**Table of band gap, electron affinity and mean nearest-neighbour distance for films that contain strontium**

Listed here are 9 films that contain strontium together with their band gap, electron affinity and mean nearest-neighbour distance, each obtained from a PBEsol calculation in the unnamed plane-wave code.

```
crystal           crystal structure   film  band gap (eV)  electron affinity (eV)  mean nearest-neighbour distance (Å)
SrSnS3(010)                    Pnma  7.7 Å            1.1                     4.4                                 2.52
SrZnCdAs2(11-20)               P3m1  8.6 Å            0.6                     3.4                                 2.64
Sr2GaSbO6(100)                 I4/m  5.5 Å            2.0                     3.4                                 1.99
SrZn2Sb2(11-20)               P-3m1  6.7 Å            0.4                     3.3                                 2.76
SrNiO3(10-10)                P6_3mc  9.3 Å            1.1                     3.1                                 1.99
BaSrZn2S2O2(010)               Amm2  5.8 Å            2.0                     2.8                                 2.18
Sr2ZnAsP(100)                Cmc2_1  4.2 Å            0.4                     2.5                                 2.59
SrSnS2(010)                  P2_1/c  5.8 Å            1.5                     2.3                                 2.67
SrCaO4(100)                    I422  9.7 Å            2.4                     1.3                                 1.81
```

In general, the mean nearest-neighbour distance tends to be smaller where the band gap is larger, though not in every case. Not every pair follows the pattern. For SrSnS2(010) and Sr2ZnAsP(100), the band gaps are 1.5 eV and 0.4 eV, so SrSnS2(010) has the larger band gap, yet the mean nearest-neighbour distances are 2.67 Å and 2.59 Å, and the mean nearest-neighbour distance of SrSnS2(010) is the larger one.